### Calculated density of states near the Fermi level and mean nearest-neighbour distance of crystals that contain hafnium

Calculations with GPAW 26.7.0 at the r2SCAN level yielded the density of states near the Fermi level and mean nearest-neighbour distance reported below for 14 crystals that contain hafnium.

| crystal | structure | DOS within 0.2 eV of the Fermi level (states/eV per atom) | mean nearest-neighbour distance (Å) |
|---|---|---|---|
| Hf2P | P-62m | 0.614 | 2.6877 |
| HfCrC2 | R-3m | 0.424 | 2.1755 |
| HfC | NiAs type | 0.201 | 2.3694 |
| HfTaNb2N4 | P3m1 | 0.259 | 2.2278 |
| Hf2Ti3C2N3 | Imm2 | 0.330 | 2.1697 |
| Zr3HfCN3 | P3m1 | 0.255 | 2.2803 |
| Hf2SiC | Pmmn | 0.215 | 2.3496 |
| ZrHfN2 | P-6m2 | 0.257 | 2.2748 |
| HfAlC2 | R-3m | 0.511 | 2.2314 |
| HfSi2 | P6/mmm | 0.492 | 2.5166 |
| HfSe | WC type | 0.076 | 2.7174 |
| HfNbGe2 | R-3m | 0.538 | 2.6471 |
| HfPtGe2 | Pmn2_1 | 0.352 | 2.6241 |
| HfAlNi | P-62m | 0.354 | 2.5543 |

Of all entries, Hf2P shows the highest density of states near the Fermi level, 0.614 states/eV per atom, and HfSe the lowest, 0.076 states/eV per atom. Comparing the density of states near the Fermi level with the mean nearest-neighbour distance, we find no clear trend in this table.